## Computed density of states near the Fermi level and defect formation energy for aluminium vacancies

Calculated density of states near the Fermi level and defect formation energy (method PBEsol, code SIESTA) are tabulated for 19 aluminium vacancies.

| crystal | crystal structure | defect | DOS within 0.4 eV of the Fermi level (states/eV per atom) | defect formation energy (eV) |
|---|---|---|---|---|
| Ti2AlGa | Cmmm | Al vacancy, +0.75% biaxial strain in the (100) plane, cell of 31 atoms | 0.9 | 2.7 |
| AlRu | R-3m | Al vacancy, −1.5% biaxial strain in the (111) plane, cell of 31 atoms | 0.8 | 3.2 |
| Ti3Al5Co4 | Pm | Al vacancy (site 2 of 5), cell of 23 atoms | 0.7 | 2.1 |
| TiAl2 | Cmcm | Al vacancy (next to 6 Al and 6 Ti), cell of 35 atoms | 0.7 | 1.8 |
| Ti3Al5 | Pmmm | Al vacancy (site 2 of 4), cell of 31 atoms | 0.6 | 2.0 |
| Sr3AlO | Pm-3m | Al vacancy, cell of 39 atoms | 0.6 | 1.5 |
| Ti4AlInC2 | P-6m2 | Al vacancy, −1.5% biaxial strain in the (0001) plane, cell of 31 atoms | 0.5 | 3.1 |
| TiTaAl6 | Cmmm | Al vacancy (site 1 of 3), cell of 31 atoms | 0.4 | 2.4 |
| Al5NiCu | R3m | Al vacancy (site 3 of 5), cell of 27 atoms | 0.4 | 0.9 |
| Ta2AlC | P6_3/mmc | Al vacancy, cell of 31 atoms | 0.4 | 3.4 |
| TaAl7CuMo2 | Cm | Al vacancy (next to 7 Al, 3 Mo and 2 Ta), cell of 32 atoms | 0.4 | 2.2 |
| Al2Au | I4/mcm | Al vacancy, cell of 23 atoms | 0.4 | 1.0 |
| Al6CoNiCu2 | P3m1 | Al vacancy (next to 6 Al, 3 Co and 3 Cu), cell of 29 atoms | 0.3 | 3.0 |
| ZrAl3 | I4/mmm | Al vacancy (site 3 of 3), cell of 31 atoms | 0.3 | 1.3 |
| Al10WMo | P312 | Al vacancy (site 5 of 5), cell of 35 atoms | 0.3 | 2.3 |
| AlCu | P2_1/m | Al vacancy (10-fold site), cell of 31 atoms | 0.3 | 0.9 |
| LiAl | R-3m | Al vacancy, +2% biaxial strain in the (111) plane, cell of 31 atoms | 0.2 | 0.7 |
| Al2Ga2AsN3 | Pm | Al vacancy (3-fold site), cell of 31 atoms | 0.2 | 2.8 |
| Al4PN3 | P3m1 | Al vacancy (site 4 of 4), cell of 31 atoms | 0.1 | 3.8 |

Defect formation energy and density of states near the Fermi level show no consistent trend with respect to each other here. The Al vacancy in Al4PN3 marks the upper end of the defect formation energy range with 3.8 eV, and the Al vacancy in LiAl the lower end with 0.7 eV. Defect energies are for neutral defects, with atoms exchanged against the pure elements.